The table lists minimum direct gap, ionisation energy, electron affinity and mean nearest-neighbour distance for 12 films with (001) faces, calculated with r2SCAN in VASP 6.6.1.

| crystal | crystal structure | film | minimum direct gap (eV) | ionisation energy (eV) | electron affinity (eV) | mean nearest-neighbour distance (Å) |
|---|---|---|---|---|---|---|
| NaBF4(001) | Cmcm | 6.9 Å | 9.119 | 9.768 | 0.92 | 1.5447 |
| SiO2(001) | C2/c | 10.3 Å | 2.589 | 6.989 | 4.40 | 1.5770 |
| Al4GeO8(001) | C2/m | 15.1 Å | 2.779 | 6.872 | 4.09 | 1.7830 |
| TiO2(001) | Pbcn | 7.3 Å | 2.507 | 6.962 | 4.46 | 1.8559 |
| PdF2(001) | rutile | 3.5 Å | 0.228 | 5.687 | 5.46 | 1.9263 |
| ScGaO3(001) | Pnma | 5.0 Å | 3.440 | 6.785 | 3.35 | 1.9343 |
| OsS2(001) | Pa-3 | 5.6 Å | 0.919 | 5.047 | 4.15 | 2.2608 |
| PbF2(001) | P4_12_12 | 10.0 Å | 4.511 | 6.638 | 2.19 | 2.3184 |
| BaMoS4(001) | I4_1/a | 4.1 Å | 2.089 | 6.127 | 4.14 | 2.3525 |
| PtSbAs(001) | P2_13 | 12.4 Å | 0.152 | 4.962 | 4.81 | 2.5247 |
| Pb3Se2S(001) | Immm | 19.2 Å | 0.524 | 4.613 | 4.09 | 2.9491 |
| PbTe(001) | rock salt | 9.7 Å | 1.116 | 4.718 | 3.60 | 3.1697 |

- The mean nearest-neighbour distance is largest for PbTe(001) and smallest for NaBF4(001), at 3.1697 Å and 1.5447 Å.
- Where the ionisation energy is higher, the mean nearest-neighbour distance is smaller in most cases.
- PbF2(001) and PdF2(001) run against this: PbF2(001) has the higher ionisation energy (6.638 eV against 5.687 eV), yet its mean nearest-neighbour distance is larger, 2.3184 Å against 1.9263 Å.
- OsS2(001) and BaMoS4(001) give one more exception. Although the ionisation energy of BaMoS4(001) is higher (6.127 eV compared with 5.047 eV), the mean nearest-neighbour distance of BaMoS4(001) is larger: 2.3525 Å compared with 2.2608 Å for OsS2(001).